Calculations with TPSS in VASP 6.6.1 supplied the ionisation energy, electron affinity and band gap of the 11 films that contain phosphorus shown in the table. All structures had been relaxed with PBE prior to the calculations reported here.

| crystal | crystal structure | film | ionisation energy (eV) | electron affinity (eV) | band gap (eV) |
|---|---|---|---|---|---|
| AlP(110) | zinc blende | 7.8 Å | 5.846 | 4.30 | 1.548 |
| ZnSiP2(110) | I-42d | 17.2 Å | 5.570 | 4.57 | 0.997 |
| Al2AsP(11-20) | R3m | 11.9 Å | 5.555 | 4.36 | 1.191 |
| Li3PSe4(100) | I-42m | 14.9 Å | 5.412 | 3.94 | 1.468 |
| Ga2AsP(100) | – | 8 Å, As at the surface | 5.367 | 3.72 | 1.645 |
| Ga4AsP2N(100) | – | 8 Å, N at the surface | 5.366 | 3.90 | 1.467 |
| Al5GaAs4P2(010) | Cm | 18.0 Å | 5.345 | 4.30 | 1.045 |
| Ga4SbAsP2(100) | – | 8 Å, Sb at the surface | 5.169 | 3.71 | 1.463 |
| In5As2P3(100) | I-4m2 | 6.4 Å | 5.009 | 4.43 | 0.582 |
| Mg2PCl(11-20) | P3m1 | 7.9 Å | 5.001 | 3.24 | 1.758 |
| Al2Ga4Sb4AsP(010) | – | 9 Å, P at the surface | 4.701 | 3.93 | 0.774 |

A larger electron affinity tends to go with a smaller band gap, although not in every case. Take AlP(110) and Ga4SbAsP2(100). The electron affinity of AlP(110) is larger, 4.30 eV against 3.71 eV, but its band gap, 1.548 eV, is larger than that of Ga4SbAsP2(100), 1.463 eV. The tendency is also broken by Al2AsP(11-20) and Al2Ga4Sb4AsP(010), since the larger electron affinity belongs to Al2AsP(11-20) (4.36 eV, against 3.93 eV for Al2Ga4Sb4AsP(010)) while Al2AsP(11-20) has the larger band gap (1.191 eV, against 0.774 eV).